Computed effective electron mass and band gap for crystals that contain nitrogen

Listed below are the effective electron mass and band gap of 9 crystals that contain nitrogen, as calculated with PBE in VASP 6.6.1. Prior to these calculations, the structures were relaxed with r2SCAN.

```
crystal               electron mass (mₑ)  band gap (eV)
Ge2SnN4 (P2_1/m)                   0.192            1.2
GeSn2N4 (P2_1/m)                   0.131            0.6
Si3N4 (Fd-3m)                      0.386            3.4
ScIn3N4 (Pc)                       0.157            0.9
Lu2Sc2Ga2InN7 (Imm2)               0.342            1.0
Zn2GeSnN4 (Pc)                     0.114            0.9
B3PN2 (Imm2)                       0.327            0.8
ScAlIn2N4 (Cm)                     0.208            1.3
GeSn5N8 (Pm)                       0.109            0.3
```

Crystals with a larger effective electron mass tend to have a larger band gap as well. Counter to the trend, Lu2Sc2Ga2InN7 shows a band gap of 1.0 eV, which is smaller than the 1.3 eV found for ScAlIn2N4, even though Lu2Sc2Ga2InN7 has the larger effective electron mass (0.342 mₑ against 0.208 mₑ). A mean effective electron mass of 0.137 mₑ is obtained for the 4 crystals that contain germanium, and one of 0.284 mₑ for the rest.